# Density and mean nearest-neighbour distance across crystals that contain sulfur

This covers 9 crystals that contain sulfur. The density and mean nearest-neighbour distance in the table were all obtained from PBEsol calculations in VASP 6.6.1.

| crystal | density (g/cm³) | mean nearest-neighbour distance (Å) |
|---|---|---|
| Al8SiCS2N4 (Amm2) | 2.8 | 2.010 |
| Zn5Se2S3 (R3m) | 4.7 | 2.350 |
| NiSbS4 (P2/m) | 4.6 | 2.346 |
| Ho2SO2 (P-3m1) | 8.3 | 2.358 |
| CsCSN (Pbcm) | 3.1 | 1.810 |
| CuAg2AsS4 (I-4) | 4.9 | 2.307 |
| Pb4Se3S (I4/mmm) | 8.2 | 3.004 |
| CoSbS3 (P4mm) | 4.9 | 2.266 |
| WMoS3O (Imma) | 6.8 | 2.190 |

Crystals with a higher density mostly have a larger mean nearest-neighbour distance as well, though not in every case. WMoS3O and Zn5Se2S3 go against it. The density of WMoS3O is higher than that of Zn5Se2S3 (6.8 g/cm³ and 4.7 g/cm³), but the mean nearest-neighbour distance of WMoS3O is smaller: 2.190 Å compared with 2.350 Å. Ho2SO2 and Pb4Se3S are practically tied on density (8.3 g/cm³ vs. 8.2 g/cm³), while the mean nearest-neighbour distance differs clearly (2.358 Å vs. 3.004 Å).

These results don't settle whether all of the crystals can be made. Some are known only from calculations.